Here we list 8 films with (001) faces together with their surface energy and density of states near the Fermi level. The values are results of PBE calculations that we run in FLEUR.

| crystal | crystal structure | film | surface energy (J/m²) | DOS within 0.2 eV of the Fermi level (states/eV per atom) |
|---|---|---|---|---|
| Rh(001) | fcc | 7.7 Å | 2.469 | 2.052 |
| TiGe2(001) | Fddd | 6.6 Å | 1.526 | 1.044 |
| WMo2(001) | Fmmm | 20.2 Å | 2.926 | 0.730 |
| Al2Ni(001) | Immm | 12.0 Å | 1.593 | 0.528 |
| In(001) | bcc | 9.5 Å | 0.363 | 0.457 |
| HfN(001) | rock salt | 6.8 Å | 1.394 | 0.337 |
| Au(001) | bcc | 11.6 Å | 1.028 | 0.289 |
| ScSb(001) | rock salt | 17.7 Å | 0.523 | 0.158 |

Most crystals that have a higher density of states near the Fermi level also show a higher surface energy. One departure is seen for In(001), whose density of states near the Fermi level of 0.457 states/eV per atom is higher than the 0.289 states/eV per atom of Au(001), while its surface energy of 0.363 J/m² is lower than the 1.028 J/m² of Au(001). The table places Rh(001) at one end of the density of states near the Fermi level range, with 2.052 states/eV per atom, and ScSb(001) at the other, with 0.158 states/eV per atom.